## A computational survey of lattice parameter a and density of states near the Fermi level in crystals of space group P4/mmm that contain fluorine

Using SCAN within VASP 6.6.1, we calculated the lattice parameter a and density of states near the Fermi level of 6 crystals of space group P4/mmm that contain fluorine. The results are collected in the table.

```
crystal,a (Å),DOS within 0.2 eV of the Fermi level (states/eV per atom)
NbTeF2,4.109,0.6
NbSeF2,4.109,0.5
NbOF2,4.119,0.5
NbSF2,4.108,0.5
InH2F,3.741,0.1
GaH2F,3.381,0.1
```

With some exceptions, the crystals with a larger lattice parameter a also show a higher density of states near the Fermi level. One departure from the trend concerns NbOF2 and NbTeF2: the lattice parameter a of NbOF2 is larger (4.119 Å versus 4.109 Å), yet its density of states near the Fermi level (0.5 states/eV per atom) is lower than that of NbTeF2 (0.6 states/eV per atom). The largest lattice parameter a in the table, 4.119 Å, belongs to NbOF2, and the smallest, 3.381 Å, to GaH2F.